Ionisation energy and band gap of films with (11-20) faces

This entry holds the ionisation energy and band gap of 10 films with (11-20) faces, as calculated with optB88-vdW in CP2K 2026.2. Before these calculations, all structures were relaxed with PBEsol.

\begin{tabular}{lrrrr}
\hline
crystal & crystal structure & film & ionisation energy (eV) & band gap (eV) \\
\hline
KLuF4(11-20) & R-3m & 5.8 Å & 8.1 & 5.78 \\
BaCaF4(11-20) & R-3m & 6.2 Å & 6.5 & 5.32 \\
MgZnS2(11-20) & R3m & 3.9 Å & 6.7 & 3.12 \\
Zn5SeS4(11-20) & R3m & 3.8 Å & 6.3 & 2.81 \\
AlBN2(11-20) & – & 7 Å, Al at the surface & 5.2 & 2.45 \\
LaYO3(11-20) & P3m1 & 5.7 Å & 4.1 & 2.40 \\
TlBiTeSe(11-20) & R3m & 4.4 Å & 4.9 & 1.23 \\
GaInS3(11-20) & R3c & 9.5 Å & 6.7 & 1.00 \\
GaBSb2(11-20) & P3m1 & 4.0 Å & 5.2 & 0.91 \\
SrAlGeH(11-20) & P3m1 & 4.2 Å & 3.8 & 0.49 \\
\hline
\end{tabular}

Crystals with a larger band gap tend to have a higher ionisation energy as well, though not in every case. For AlBN2(11-20) and GaInS3(11-20) the order is different: AlBN2(11-20) has the larger band gap (2.45 eV versus 1.00 eV), while its ionisation energy (5.2 eV) is lower than that of GaInS3(11-20) (6.7 eV). The same kind of departure appears for LaYO3(11-20) and GaBSb2(11-20). Here LaYO3(11-20) reaches a larger band gap, 2.40 eV as opposed to 0.91 eV, and still its ionisation energy is lower, at 4.1 eV compared with 5.2 eV for GaBSb2(11-20). Among the 3 crystals that contain sulfur, the mean ionisation energy is 6.6 eV, compared with 5.4 eV for the remaining ones. Of all entries, KLuF4(11-20) shows the highest ionisation energy (8.1 eV) and SrAlGeH(11-20) the lowest (3.8 eV).